## Crystals that contain molybdenum: calculated minimum direct gaps

The table below lists the minimum direct gaps of 11 crystals that contain molybdenum, which I calculated with rev-vdW-DF2 in CP2K. The mean atomic mass did not need a calculation and simply followed from the chemical formula.

| crystal | minimum direct gap (eV) | mean atomic mass (u) |
|---|---|---|
| W2Mo2Te7Se (P3m1) | 0.637 | 127.6 |
| W2Mo2Te5Se3 (P3m1) | 0.660 | 119.5 |
| Mo4Te7S (Cm) | 0.713 | 109.1 |
| MoTeS (R3m) | 1.310 | 85.2 |
| MoSe2 (R3m) | 1.468 | 84.6 |
| MoSe2 (P6_3/mmc) | 1.397 | 84.6 |
| W3MoSe2S6 (Imm2) | 1.119 | 83.1 |
| Hg2MoO4 (C2/c) | 1.637 | 80.2 |
| WMoSeS3 (R3m) | 1.055 | 75.8 |
| WMoS4 (Pmma) | 1.522 | 68.0 |
| WMoO4 (Cm) | 1.351 | 57.3 |

Of all the crystals in the table, Hg2MoO4 came out with the largest minimum direct gap, 1.637 eV, while W2Mo2Te7Se came out with the smallest minimum direct gap, 0.637 eV. There was a general tendency for a higher mean atomic mass to go with a smaller minimum direct gap. One exception was MoSe2 (R3m): its mean atomic mass was higher than that of WMoSeS3 (84.6 u against 75.8 u), yet its minimum direct gap was larger (1.468 eV against 1.055 eV). For the 4 crystals that contain tellurium, the minimum direct gap averaged 0.830 eV, compared with 1.364 eV for the remaining ones.